**The Poisson's ratio, elastic constant C13, maximum zone-centre phonon frequency without LO shift and longitudinal speed of sound of crystals that contain scandium**

Calculations with PBE in SIESTA 5.4.2 supplied the Poisson's ratio, elastic constant C13, maximum zone-centre phonon frequency without LO shift and longitudinal speed of sound of the 9 crystals that contain scandium shown in the table.

| crystal | structure | Poisson's ratio | C13 (GPa) | max. phonon at Γ, no LO shift (cm⁻¹) | longitudinal speed of sound (km/s) |
|---|---|---|---|---|---|
| Sc2Al2InN5 | R-3m | 0.2431 | 85 | 700.40 | 8.513 |
| YScAlN3 | P3m1 | 0.2430 | 88 | 646.89 | 8.465 |
| ScGaO3 | R32 | 0.3120 | 114 | 621.99 | 7.646 |
| ScInN2 | P4/mmm | 0.2379 | 114 | 490.15 | 7.222 |
| ScInO3 | R32 | 0.3197 | 104 | 591.28 | 6.741 |
| YScN2 | P3m1 | 0.3299 | 92 | 531.86 | 6.720 |
| ScInN2 | P3m1 | 0.3341 | 90 | 545.44 | 6.093 |
| Sc2SnPbO6 | R-3 | 0.2993 | 59 | 637.10 | 5.769 |
| Sc2Te2Se | P-6m2 | 0.3474 | 12 | 292.76 | 3.965 |

Crystals with a higher longitudinal speed of sound generally have a lower Poisson's ratio. Sc2Al2InN5 has a higher longitudinal speed of sound than ScInN2 (P4/mmm) (8.513 km/s against 7.222 km/s), yet its Poisson's ratio is higher, at 0.2431 against 0.2379.

The tendency is also broken by ScInO3 and Sc2SnPbO6, since the higher longitudinal speed of sound belongs to ScInO3 (6.741 km/s, against 5.769 km/s for Sc2SnPbO6) while ScInO3 has the higher Poisson's ratio (0.3197, against 0.2993). Of all entries, the highest Poisson's ratio belongs to Sc2Te2Se (0.3474) and the lowest Poisson's ratio to ScInN2 (P4/mmm) (0.2379).